# Table of formation energy and minimum direct gap for crystals of space group P2_1/m

Here are the formation energy and minimum direct gap of 9 crystals of space group P2_1/m, as obtained from PBEsol calculations with ABINIT. The mean atomic mass follows from the formula alone and was not computed.

```
crystal  formation energy (eV/atom)  mean atomic mass (u)  minimum direct gap (eV)
LaLuO3                       -3.495                  72.4                     3.96
LuYO3                        -3.581                  62.4                     4.28
LuScO3                       -3.540                  53.6                     3.92
TaNbO5                       -2.806                  50.6                     2.77
TaVO5                        -2.607                  44.6                     1.77
BaSO3                        -2.276                  43.5                     4.30
CsClO3                       -0.851                  43.3                     5.50
SrSO3                        -2.284                  33.5                     4.34
NaClO3                       -0.752                  21.3                     5.14
```

The minimum direct gap ranges from 1.77 eV for TaVO5 up to 5.50 eV for CsClO3. There is a tendency for the minimum direct gap to be larger where the formation energy is higher. TaVO5 and LuYO3 go against this: the formation energy of TaVO5 is higher (-2.607 eV/atom against -3.581 eV/atom), yet its minimum direct gap is smaller (1.77 eV against 4.28 eV).